### Crystals that contain potassium: mean nearest-neighbour distance and maximum zone-centre phonon frequency without LO shift

This table gives 7 crystals that contain potassium with their mean nearest-neighbour distance and maximum zone-centre phonon frequency without LO shift, calculated in the chgnet package with CHGNet 0.3.0+D3(BJ).

| crystal | structure | mean nearest-neighbour distance (Å) | max. phonon at Γ, no LO shift (cm⁻¹) |
|---|---|---|---|
| KNiF3 | cubic perovskite | 2.18 | 299.1 |
| KMnTlF4 | I4mm | 2.26 | 348.7 |
| CsKMnF4 | I4mm | 2.33 | 341.8 |
| K3P | P6_3/mmc | 3.26 | 156.2 |
| KYS2 | R-3m | 2.85 | 242.3 |
| RbKMnF4 | I4mm | 2.28 | 360.4 |
| KNaMnF4 | I4mm | 2.17 | 414.0 |

KNaMnF4 has the highest maximum zone-centre phonon frequency without LO shift at 414.0 cm⁻¹. K3P has the lowest maximum zone-centre phonon frequency without LO shift at 156.2 cm⁻¹. Mean nearest-neighbour distance tends to be smaller where maximum zone-centre phonon frequency without LO shift is higher. Compare RbKMnF4 and KNiF3. RbKMnF4 has a higher maximum zone-centre phonon frequency without LO shift (360.4 cm⁻¹ vs 299.1 cm⁻¹), but its mean nearest-neighbour distance is larger: 2.28 Å vs 2.18 Å.